Below you find the defect formation energy and maximum gap near the Fermi level of 10 point defects in crystals that contain phosphorus. None of these values were measured. They were calculated with LDA in CP2K.

| crystal | crystal structure | defect | defect formation energy (eV) | max. gap near the Fermi level (eV) |
|---|---|---|---|---|
| GaAlP2 | P-4m2 | Ga vacancy, cell of 31 atoms | 4.51 | 1.180 |
| Al2AsP | R3m | P vacancy, cell of 51 atoms | 4.32 | 0.870 |
| Ga2InAsP2 | Cm | In vacancy, cell of 35 atoms | 3.88 | 0.757 |
| GaP | zinc blende | P-on-Ga antisite, cell of 32 atoms | 3.64 | 0.485 |
| ZnGeP2 | I-42d | Zn vacancy, cell of 31 atoms | 2.97 | 1.043 |
| AsP | – | P vacancy (site 2 of 3), sheet, cell of 35 atoms | 0.96 | 0.462 |
| AlIn2SbP2 | Imm2 | In-on-Al antisite, cell of 30 atoms | 0.47 | 0.304 |
| Al4SbAs2P | P-42m | As-on-Sb antisite, cell of 64 atoms | −0.86 | 0.724 |
| Al2In2As3P | R3m | O interstitial, cell of 33 atoms | −1.94 | 0.676 |
| AlP | wurtzite | F interstitial, cell of 37 atoms | −2.37 | 1.840 |

Does the defect formation energy depend on the maximum gap near the Fermi level here? The table gives no clear sign of it. Which crystal has the largest maximum gap near the Fermi level? The answer is the F interstitial in AlP, with 1.840 eV. The smallest maximum gap near the Fermi level is found for the In-on-Al antisite in AlIn2SbP2, with 0.304 eV.